This table lists the lattice parameter b and bulk modulus of 16 crystals of space group Pmmm, as calculated with rigid-ion Morse in LAMMPS 22 Jul 2025.

| crystal | b (Å) | bulk modulus (GPa) |
|---|---|---|
| BaSrTiSnO6 | 5.676 | 159.73 |
| BaSrZrSnO6 | 5.850 | 166.50 |
| BaSrZrTiO6 | 5.703 | 172.08 |
| TiSnO4 | 6.589 | 219.85 |
| SiGeSn6O16 | 6.588 | 226.57 |
| Ti2GeSnO8 | 6.436 | 237.26 |
| Ti2SiSnO8 | 6.418 | 241.76 |
| GeSnO4 | 6.481 | 243.88 |
| TiGeO4 | 6.365 | 252.90 |
| TiSi2SnO8 | 6.241 | 261.80 |
| ZrSiGeSnO8 | 6.382 | 262.79 |
| TiSiO4 | 6.234 | 264.90 |
| Zr3GeO8 | 6.700 | 267.80 |
| ZrGeO4 | 6.538 | 270.33 |
| Si3SnO8 | 6.125 | 284.44 |
| SiGeO4 | 6.142 | 292.61 |

For this set of crystals, lattice parameter b and bulk modulus vary without any clear connection. With 292.61 GPa, SiGeO4 has the highest bulk modulus listed, while BaSrTiSnO6 has the lowest at 159.73 GPa.